## Overview of ionisation energy, band gap and electron affinity in films with (10-10) faces

For 17 films with (10-10) faces, the ionisation energy, band gap and electron affinity were calculated with PBE0@PBE using GPAW 26.7.0, and the results are given below. These calculations start from structures relaxed with another method, PBEsol.

| crystal | crystal structure | film | ionisation energy (eV) | band gap (eV) | electron affinity (eV) |
|---|---|---|---|---|---|
| YF3(10-10) | P-3m1 | 6.8 Å | 11.1 | 10.12 | 1.01 |
| CsMgCl3(10-10) | P6_3/mmc | 18.7 Å | 7.6 | 7.19 | 0.44 |
| Ca2PbF6(10-10) | P-3m1 | 10.3 Å | 8.1 | 6.78 | 1.34 |
| AlN(10-10) | wurtzite | 13.5 Å | 7.0 | 4.74 | 2.25 |
| MgS(10-10) | P6_3mc | 10.4 Å | 7.2 | 4.25 | 2.97 |
| SiC(10-10) | P6_3mc | 10.7 Å, H-capped | 6.0 | 4.23 | 1.75 |
| ZnTe(10-10) | wurtzite | 3.7 Å | 6.2 | 3.79 | 2.46 |
| AlInO3(10-10) | P6_3/mmc | 11.3 Å | 7.2 | 3.68 | 3.53 |
| SnO2(10-10) | P3_121 | 10.6 Å | 9.4 | 3.57 | 5.84 |
| Zn2SeS(10-10) | P6_3mc | 10.1 Å | 6.6 | 3.46 | 3.17 |
| MgZnO2(10-10) | R-3m | 4.3 Å | 5.9 | 3.29 | 2.62 |
| AlP(10-10) | wurtzite | 13.4 Å | 6.5 | 3.15 | 3.38 |
| CdS(10-10) | wurtzite | 10.7 Å | 6.9 | 3.09 | 3.85 |
| AlSb(10-10) | wurtzite | 7.5 Å | 5.6 | 2.35 | 3.23 |
| NaS(10-10) | P-62m | 17.6 Å | 4.7 | 2.22 | 2.52 |
| GaAs(10-10) | wurtzite | 13.9 Å | 5.6 | 2.12 | 3.45 |
| K2Sn2SbAs(10-10) | – | 7 Å, Sb at the surface | 4.0 | 1.40 | 2.56 |

The band gap ranges from 1.40 eV for K2Sn2SbAs(10-10) to 10.12 eV for YF3(10-10). Crystals with a larger band gap mostly have a higher ionisation energy as well, though not without exception. The tendency does not hold for AlN(10-10) and SnO2(10-10). With 4.74 eV against 3.57 eV, AlN(10-10) leads in band gap, while its ionisation energy of 7.0 eV is lower than the 9.4 eV of SnO2(10-10). Likewise, SiC(10-10) has a larger band gap than CdS(10-10), with 4.23 eV against 3.09 eV, and yet the ionisation energy of SiC(10-10), at 6.0 eV, is lower than the value of 6.9 eV for CdS(10-10).